### Table of density, formation energy and mean nearest-neighbour distance: crystals that contain silicon

The table below lists the density, formation energy and mean nearest-neighbour distance of 6 crystals that contain silicon, all calculated with PBEsol in VASP.

| crystal | density (g/cm³) | formation energy (eV/atom) | mean nearest-neighbour distance (Å) |
|---|---|---|---|
| SiAs2O7 (P6_3/m) | 3.70 | -1.636 | 1.7063 |
| HfTiTaVSi8 (Cm) | 6.59 | -0.499 | 2.4894 |
| Ta4W4SiCN4 (C222) | 14.94 | -0.217 | 2.1162 |
| Ti2PdPtSi4 (Pm) | 6.98 | -0.576 | 2.4572 |
| Ni7RuSi4 (C2/m) | 7.89 | -0.585 | 2.3254 |
| Ca3SiO (Imma) | 2.69 | -1.550 | 2.4878 |

Of all entries, Ca3SiO has the lowest density and Ta4W4SiCN4 the highest, at 2.69 g/cm³ and 14.94 g/cm³ respectively. There is a general trend in the table for the density to be higher where the formation energy is higher. An example that goes the other way: the formation energy of HfTiTaVSi8 (-0.499 eV/atom) is higher than that of Ni7RuSi4 (-0.585 eV/atom), and still HfTiTaVSi8 has a lower density, 6.59 g/cm³ compared with 7.89 g/cm³.